This table holds calculated values for 12 films with (101) faces. It gives their mean nearest-neighbour distance and ionisation energy. r2SCAN in VASP was used.

| crystal | crystal structure | film | mean nearest-neighbour distance (Å) | ionisation energy (eV) |
|---|---|---|---|---|
| GeO2(101) | rutile | 7.3 Å | 1.7860 | 7.64 |
| ZrGeO4(101) | I4_1/a | 8.8 Å | 1.8193 | 6.36 |
| MgF2(101) | rutile | 5.2 Å | 1.9169 | 8.88 |
| Hf2N2O(101) | I4/mmm | 11.2 Å | 2.0004 | 5.19 |
| ZnGa2S4(101) | I-42m | 9.3 Å | 2.2209 | 6.59 |
| PtS(101) | P4_2/mmc | 18.1 Å | 2.2949 | 5.61 |
| Bi2SeO2(101) | I4/mmm | 11.1 Å | 2.3420 | 4.78 |
| Cu2HgI4(101) | I-42m | 16.2 Å | 2.6010 | 5.35 |
| TlS(101) | I4/mcm | 5.1 Å | 2.6923 | 5.13 |
| TlSe(101) | I4/mcm | 5.4 Å | 2.7983 | 5.61 |
| NaMgSb(101) | P4/nmm | 11.8 Å | 2.9369 | 4.86 |
| RbInTe2(101) | I4/mcm | 11.3 Å | 2.9892 | 4.90 |

The mean nearest-neighbour distance is largest for RbInTe2(101) (2.9892 Å) and smallest for GeO2(101) (1.7860 Å). The mean nearest-neighbour distance and the ionisation energy tend to move in opposite directions. A larger mean nearest-neighbour distance mostly goes with a lower ionisation energy. The tendency does not hold for TlSe(101) and Bi2SeO2(101). The mean nearest-neighbour distance of TlSe(101) is larger (2.7983 Å, against 2.3420 Å for Bi2SeO2(101)). Its ionisation energy is higher (5.61 eV, against 4.78 eV). Compare also PtS(101) with Hf2N2O(101). PtS(101) has the larger mean nearest-neighbour distance of the two (2.2949 Å and 2.0004 Å). Even so, the ionisation energy of PtS(101) is higher: 5.61 eV, against 5.19 eV for Hf2N2O(101).